# The c-axis lattice thermal conductivity at 300 K, electronic permittivity and static permittivity of crystals that contain magnesium

For 13 crystals that contain magnesium, the following table gives the c-axis lattice thermal conductivity at 300 K, electronic permittivity and static permittivity as calculated with PBEsol in VASP.

| crystal | c-axis lattice thermal conductivity at 300 K (W/(m K)) | electronic relative permittivity | static relative permittivity |
|---|---|---|---|
| MgCN2 (R-3m) | 26.43 | 3.38 | 8.28 |
| MgZnO2 (R3m) | 30.03 | 3.87 | 7.58 |
| MgZn2O3 (P-3m1) | 6.36 | 4.47 | 18.82 |
| MgSiN2 (R-3m) | 34.62 | 5.14 | 15.32 |
| MgZnSe2 (P6_3mc) | 8.48 | 5.99 | 8.81 |
| MgSnN2 (R-3m) | 13.70 | 6.66 | 21.96 |
| MgSe (NiAs type) | 6.30 | 6.71 | 15.29 |
| MgCdTe2 (P-4m2) | 4.66 | 6.97 | 9.51 |
| MgZnTe2 (P3m1) | 6.91 | 7.21 | 9.68 |
| Ca2MgTe3 (P-3m1) | 4.54 | 7.42 | 14.83 |
| CaMg2P2 (P-3m1) | 7.41 | 8.17 | 14.80 |
| MgTe (NiAs type) | 4.04 | 9.04 | 18.87 |
| SrMg2Sb2 (P-3m1) | 6.15 | 10.25 | 15.83 |

The c-axis lattice thermal conductivity at 300 K is highest for MgSiN2, at 34.62 W/(m K), and lowest for MgTe, at 4.04 W/(m K). On the whole, the c-axis lattice thermal conductivity at 300 K falls as the electronic permittivity rises, with some exceptions. The tendency does not hold for MgSnN2 and MgZn2O3. With 6.66 against 4.47, MgSnN2 has the higher electronic permittivity, yet its c-axis lattice thermal conductivity at 300 K is higher: 13.70 W/(m K) against 6.36 W/(m K). The mean c-axis lattice thermal conductivity at 300 K is 24.92 W/(m K) among the 3 crystals that contain nitrogen and 8.49 W/(m K) among the others.